### Computed elastic constant C33, density and elastic constant C44 for a set of crystals of three elements

The following table reports calculated elastic constant C33, density and elastic constant C44 for 8 crystals of three elements. The calculations were made with revPBE, and SIESTA was used throughout.

| crystal | structure | C33 (GPa) | density (g/cm³) | C44 (GPa) |
|---|---|---|---|---|
| TiWC2 | P4/mmm | 728.75 | 10.22 | 185.6 |
| ZrTiC2 | P4/mmm | 462.81 | 5.69 | 157.6 |
| RuMoN2 | P-3m1 | 616.59 | 9.21 | 146.3 |
| YSc2N3 | P-3m1 | 369.95 | 4.78 | 126.8 |
| ScInN2 | R-3m | 330.04 | 6.21 | 77.0 |
| ReWO6 | P4/mmm | 622.72 | 6.98 | 65.5 |
| GaInSb2 | P3m1 | 81.59 | 5.14 | 18.3 |
| K4HgAs2 | R-3m | 42.09 | 3.06 | 4.7 |

The highest elastic constant C44 in the table belongs to TiWC2 (185.6 GPa). The lowest is that of K4HgAs2 (4.7 GPa). In general, a higher elastic constant C44 is accompanied by a higher elastic constant C33, though the relation is not strict. An exception is found in ZrTiC2 and ReWO6. The elastic constant C44 of ZrTiC2 is higher (157.6 GPa against 65.5 GPa), but its elastic constant C33, at 462.81 GPa, is lower than that of ReWO6, at 622.72 GPa.